# Calculated maximum gap near the Fermi level, change in volume per atom and maximum atomic spin moment of point defects in crystals that contain lanthanum

For 8 point defects in crystals that contain lanthanum, the table lists the maximum gap near the Fermi level, change in volume per atom and maximum atomic spin moment as computed with PBEsol. I ran all calculations in the unnamed plane-wave code.

```
crystal,crystal structure,defect,max. gap near the Fermi level (eV),change in volume (%),max. spin moment of an atom (μB)
La3SO3,R-3,"As-doped, cell of 28 atoms",0.76,1.4,0.02
LaCuO2,R-3m,12.5% Cd,1.47,1.5,0.14
La2Ti2O7,Cmc2_1,7.14% N,1.40,0.6,0.52
BaLa2PdO5,P4/mbm,"P-doped, cell of 36 atoms",1.42,3.2,0.27
LaFeBi2O6,R3,"Ge-doped, cell of 30 atoms",0.70,-3.6,3.67
LaTaO4,Cmc2_1,"Ba-doped, cell of 24 atoms",3.23,1.5,0.25
LaScO3,Pnma,25% Ti,3.14,-1.7,0.50
La3FeO6,R3,16.7% N,0.65,-0.9,2.68
```

At the upper end of the maximum atomic spin moment values lies Ge-doped LaFeBi2O6 with 3.67 μB. At the lower end lies As-doped La3SO3 with 0.02 μB. A larger maximum atomic spin moment mostly goes along with a smaller change in volume per atom in this set. An exception is found for P-doped BaLa2PdO5 and As-doped La3SO3: the maximum atomic spin moment of P-doped BaLa2PdO5 is larger (0.27 μB against 0.02 μB), yet its change in volume per atom is larger (3.2 % against 1.4 %).